Table of computed density and mean nearest-neighbour distance for crystals that contain selenium

Below we give the density and mean nearest-neighbour distance for 10 crystals that contain selenium, as calculated with MACE-MPA-0 in MACE 0.3.16.

\begin{tabular}{lrr}
\hline
crystal & density (g/cm³) & mean nearest-neighbour distance (Å) \\
\hline
MgSnSeC (Aem2) & 4.686 & 2.2629 \\
BeSe (NiAs type) & 4.968 & 2.4500 \\
RbHfCu3Se4 (P-43m) & 5.059 & 2.5906 \\
ZrCdSeC (P3m1) & 5.271 & 2.2547 \\
CsLuCdSe3 (Cmcm) & 5.679 & 2.8454 \\
Zn2CdHgSe4 (P3m1) & 5.830 & 2.5472 \\
LaLuMgSe4 (I4mm) & 5.948 & 2.6288 \\
MgHg3Se4 (Pm) & 6.508 & 2.6635 \\
Sn2Pb3SeS4 (Cm) & 6.573 & 2.9596 \\
GePb2Se2S (Immm) & 6.960 & 2.8996 \\
\hline
\end{tabular}

Of all entries, GePb2Se2S shows the highest density, at 6.960 g/cm³, while MgSnSeC shows the lowest density, at 4.686 g/cm³. The density and the mean nearest-neighbour distance follow a common trend: where the density is higher, the mean nearest-neighbour distance is usually larger too.

The trend does not hold for ZrCdSeC and BeSe. Although the density of ZrCdSeC is higher (5.271 g/cm³ against 4.968 g/cm³), its mean nearest-neighbour distance is smaller (2.2547 Å against 2.4500 Å). We find a further counterexample in LaLuMgSe4 and CsLuCdSe3. With 5.948 g/cm³, LaLuMgSe4 has the higher density, while CsLuCdSe3 reaches 5.679 g/cm³. The mean nearest-neighbour distance of LaLuMgSe4, however, is smaller, at 2.6288 Å compared with 2.8454 Å for CsLuCdSe3.